**Crystals that contain oxygen and their calculated maximum atomic spin moment and minimum direct gap**

The following table reports calculated maximum atomic spin moment and minimum direct gap for 7 crystals that contain oxygen. The calculations were made with LDA+U, and GPAW 26.7.0 was used throughout. The crystal structures had previously been relaxed with PBEsol, and these calculations were made on the relaxed structures.

| crystal | structure | max. spin moment of an atom (μB) | minimum direct gap (eV) |
|---|---|---|---|
| Cr2O3 | R-3c | 2.772 | 3.600 |
| MnAl2O4 | spinel | 4.422 | 3.201 |
| FeSbO3 | R3c | 4.061 | 2.000 |
| MnGa2O4 | spinel | 4.430 | 1.776 |
| Li2FeO3 | Cmc2_1 | 3.327 | 0.852 |
| MnO2 | Pnnm | 2.862 | 0.489 |
| MnO2 | rutile | 2.881 | 0.217 |

Of the crystals in the table, MnGa2O4 has the largest maximum atomic spin moment, at 4.430 μB, and Cr2O3 the smallest, at 2.772 μB. For the crystals listed, knowledge of the maximum atomic spin moment gives little indication of the minimum direct gap. Although the maximum atomic spin moment of MnAl2O4 (4.422 μB) is close to that of MnGa2O4 (4.430 μB), their minimum direct gaps differ markedly: 3.201 eV against 1.776 eV.